# Calculated mean nearest-neighbour distance, minimum direct gap and density for crystals that contain lanthanum

Here we turn to 7 crystals that contain lanthanum. Their mean nearest-neighbour distance, minimum direct gap and density, as calculated with r2SCAN+D3(BJ)-ATM in the unnamed plane-wave code, are listed in the table that follows. Unlike the other columns, the mean atomic mass is not calculated but simply read off from the formula.

| crystal | mean atomic mass (u) | mean nearest-neighbour distance (Å) | minimum direct gap (eV) | density (g/cm³) |
|---|---|---|---|---|
| LaScO3 (Pnma) | 46.37 | 2.15 | 4.51 | 5.82 |
| LaYO3 (P-3m1) | 55.16 | 2.34 | 4.43 | 6.15 |
| LaAlO3 (R-3c) | 42.78 | 2.02 | 4.43 | 6.56 |
| LaSc2BiO6 (R3) | 53.38 | 2.13 | 3.41 | 6.61 |
| La2O3 (P-3m1) | 65.16 | 2.43 | 4.35 | 6.64 |
| Li3LaBi2 (P-3m1) | 96.28 | 2.92 | 0.97 | 6.64 |
| LaAl2BiO6 (P4/mmm) | 49.78 | 2.03 | 3.81 | 7.75 |

We can see a general tendency here: where the minimum direct gap is larger, the density is mostly lower. La2O3 is one case that doesn't fit. Its minimum direct gap of 4.35 eV is larger than the 3.41 eV of LaSc2BiO6. Its density of 6.64 g/cm³ is higher than the 6.61 g/cm³ of LaSc2BiO6. In the table, LaScO3 has the largest minimum direct gap and Li3LaBi2 the smallest, with values of 4.51 eV and 0.97 eV respectively.